### Fermi velocity, formation energy and lattice parameter a computed for a set of crystals of space group P4/mmm

The Fermi velocity, formation energy and lattice parameter a given here for 9 crystals of space group P4/mmm are results of optB88-vdW calculations run in SIESTA 5.4.2. The mean atomic mass column is derived from the formula, not from the calculations.

```
crystal  mean Fermi velocity (×10⁵ m/s)  formation energy (eV/atom)   a (Å)  mean atomic mass (u)
TaIr2W                              6.1                       -0.45  2.8257                   187
TaIr2Mo                             5.7                       -0.46  2.8225                   165
Y2CoAg                              4.0                       -0.31  3.3755                    86
ZrHfN2                              9.9                       -2.18  3.2378                    74
Ca2CoAg                             2.8                       -0.02  3.4808                    62
Mn2FeCo                             2.5                        0.04  2.8281                    56
Mn2FeNi                             2.5                        0.05  2.8727                    56
SrCuO2                              6.5                       -2.06  3.9675                    46
TiMoCN                              5.7                       -0.91  3.0730                    42
```

Crystals that contain cobalt, 3 in number, have a mean Fermi velocity of 3.1 ×10⁵ m/s, while the rest average 6.1 ×10⁵ m/s. Crystals with a higher formation energy tend to have a lower Fermi velocity. TaIr2W has a higher formation energy than TiMoCN, -0.45 eV/atom against -0.91 eV/atom. Its Fermi velocity is nevertheless higher, 6.1 ×10⁵ m/s against 5.7 ×10⁵ m/s.